The density of states near the Fermi level and defect formation energy of hydrogen interstitials

Set out below are the density of states near the Fermi level and defect formation energy of 8 hydrogen interstitials. Every value was calculated with GPAW 26.7.0, using r2SCAN.

| crystal | crystal structure | defect | DOS within 0.4 eV of the Fermi level (states/eV per atom) | defect formation energy (eV) |
|---|---|---|---|---|
| Cu3Sn | P6_3/mmc | H interstitial, cell of 25 atoms | 0.248 | 0.95 |
| HfC | rock salt | H interstitial, cell of 33 atoms | 0.122 | 0.87 |
| MgZn2 | cubic Laves | H interstitial, cell of 25 atoms | 0.238 | 0.81 |
| Si4GeSn2C5 | P3m1 | H interstitial, cell of 37 atoms | 0.070 | 0.61 |
| ZrMoN2 | P-6m2 | H interstitial, cell of 33 atoms | 0.398 | 0.43 |
| SrPt2 | cubic Laves | H interstitial, cell of 25 atoms | 0.502 | 0.30 |
| MgRuN2 | R3m | H interstitial, cell of 29 atoms | 0.405 | -0.48 |
| TiAl2 | Pmmn | H interstitial, cell of 25 atoms | 0.616 | -0.58 |

No crystal in the table exceeds the H interstitial in Cu3Sn in defect formation energy (0.95 eV), and none falls below the H interstitial in TiAl2 (-0.58 eV). In most cases, the crystal with the higher density of states near the Fermi level of a given pair is the one with the lower defect formation energy. Compare the H interstitial in Cu3Sn with the H interstitial in Si4GeSn2C5. With 0.248 states/eV per atom against 0.070 states/eV per atom, the H interstitial in Cu3Sn has a higher density of states near the Fermi level, yet its defect formation energy of 0.95 eV is higher than the 0.61 eV of the H interstitial in Si4GeSn2C5. Although the density of states near the Fermi level of the H interstitial in ZrMoN2, 0.398 states/eV per atom, is close to that of the H interstitial in MgRuN2, 0.405 states/eV per atom, their defect formation energies differ markedly, at 0.43 eV and -0.48 eV.

All defects considered are neutral. Their energies are taken with respect to exchange of atoms with the pure elements.